**Crystals of space group I422 that contain lead: density, density of states near the Fermi level, volume per atom and lattice parameter c**

The table below lists the density, density of states near the Fermi level, volume per atom and lattice parameter c of 7 crystals of space group I422 that contain lead, all calculated with PBE in GPAW 26.7.0.

```
crystal	density (g/cm³)	DOS within 0.2 eV of the Fermi level (states/eV per atom)	volume per atom (Å³)	c (Å)
AuPdPb4	12.24	0.46	25.599	5.9083
AgAuPb4	11.67	0.39	26.878	5.8399
HgRhPb4	11.99	0.59	26.131	5.7677
CoAuPb4	12.21	0.81	24.588	5.7547
NiAuPb4	12.17	0.56	24.656	5.6883
CoHgPb4	11.53	0.89	26.117	5.6193
NiHgPb4	11.50	0.51	26.183	5.5505
```

- Lattice parameter c and density broadly go together here: a larger lattice parameter c usually comes with a higher density.
- AgAuPb4 goes against this: its lattice parameter c is larger than that of CoAuPb4 (5.8399 Å against 5.7547 Å), yet its density is lower (11.67 g/cm³ against 12.21 g/cm³).
- For lattice parameter c, the extremes are AuPdPb4 at 5.9083 Å and NiHgPb4 at 5.5505 Å, the former being the largest and the latter the smallest in the set.